## Crystals of four elements: band gap, elastic constant C11 and elastic constant C44

This table gives calculated values of the band gap, elastic constant C11 and elastic constant C44 for 8 crystals of four elements, obtained with PBE in the unnamed code.

```
crystal     structure  band gap (eV)  C11 (GPa)  C44 (GPa)
HfNb3C2N2       P-6m2          0.000        535       90.3
KLaHf2O6       P4/mmm          3.381        307       73.8
HfZnFe2O6          R3          0.817        277       41.0
YGaIn2O6           R3          2.018        259       54.9
CaLaBi2O6       Fm-3m          0.000        230       22.4
Al2GaIn2P5        R3m          0.992        130       35.1
AlGa2As2N        P3m1          0.000        114       37.4
Mg3ZnSe3S         R3m          2.181         81       16.5
```

Knowing the elastic constant C11 of a crystal in this table does not allow a useful estimate of its band gap.